**Calculated defect formation energy and maximum gap near the Fermi level for point defects in crystals that contain selenium**

The data set contains 11 point defects in crystals that contain selenium. For each, the defect formation energy and maximum gap near the Fermi level were calculated with r2SCAN+D3(BJ), using VASP 6.6.1.

```
crystal      crystal structure                                              defect  defect formation energy (eV)  max. gap near the Fermi level (eV)
WMo3Se8                  P-6m2          Se vacancy (site 3 of 4), cell of 35 atoms                           3.2                                0.32
Mo2SeS3                   Pmm2                   Se interstitial, cell of 25 atoms                           2.9                                0.37
Zr2TiSe4S2                P3m1          Se vacancy (site 1 of 4), cell of 35 atoms                           3.7                                0.39
Hf2SnSe3S3                P3m1    Se-on-S antisite (site 1 of 3), cell of 63 atoms                           0.5                                0.55
W4Se3S5                     Cm          Se vacancy (site 2 of 3), cell of 23 atoms                           3.1                                0.57
In4Se3S                   P3m1          Se vacancy (site 1 of 3), cell of 31 atoms                           2.7                                0.64
Bi2TeSe2                  R-3m                 Bi-on-Se antisite, cell of 35 atoms                           1.3                                0.68
Zr3Se4S2                 P-3m1  Se-on-Zr antisite (next to 6 Se), cell of 36 atoms                           5.7                                0.74
Ga8Se5S3                  P3m1          Se vacancy (site 2 of 5), cell of 47 atoms                           3.0                                0.78
Al3Ga5Se4S4               P3m1           S vacancy (site 2 of 4), cell of 47 atoms                           3.6                                0.89
SiSe2                     Ibam                        Se vacancy, cell of 35 atoms                           1.6                                2.03
```

These data do not suggest a clear dependence of the maximum gap near the Fermi level on the defect formation energy. The defect formation energy ranges from 0.5 eV for the Se-on-S antisite in Hf2SnSe3S3 to 5.7 eV for the Se-on-Zr antisite in Zr3Se4S2.

The energies listed refer to neutral defects, for which atoms are exchanged with the pure elements.